## Table of films with (11-20) faces with their minimum direct gap and electron affinity

Each row of the table belongs to one of 6 films with (11-20) faces and shows its minimum direct gap and electron affinity, as VASP 6.6.1 calculates them with SCAN. The crystal structures come from an earlier relaxation with PBEsol.

```
crystal              crystal structure                    film  minimum direct gap (eV)  electron affinity (eV)
MgGeN2(11-20)                     P3m1                  11.2 Å                      0.9                   4.030
Mg2AsI(11-20)                     P3m1                   4.1 Å                      2.3                   3.470
Ga5In3Sb2N10(11-20)                  –  8 Å, Sb at the surface                      1.6                   3.635
Zn2Cd3Se2S3(11-20)                 R3m                   4.1 Å                      2.6                   3.576
Cd5Se2S3(11-20)                    R3m                   4.2 Å                      2.4                   3.729
GeTe(11-20)                        R3m                  10.4 Å                      0.6                   4.319
```

Crystals with a larger electron affinity mostly have a smaller minimum direct gap. The tendency does not hold for Zn2Cd3Se2S3(11-20) and Mg2AsI(11-20). Although Zn2Cd3Se2S3(11-20) has a larger electron affinity (3.576 eV against 3.470 eV), its minimum direct gap is larger than that of Mg2AsI(11-20) (2.6 eV against 2.3 eV). Of all entries, GeTe(11-20) has the largest electron affinity, at 4.319 eV, and Mg2AsI(11-20) the smallest electron affinity, at 3.470 eV.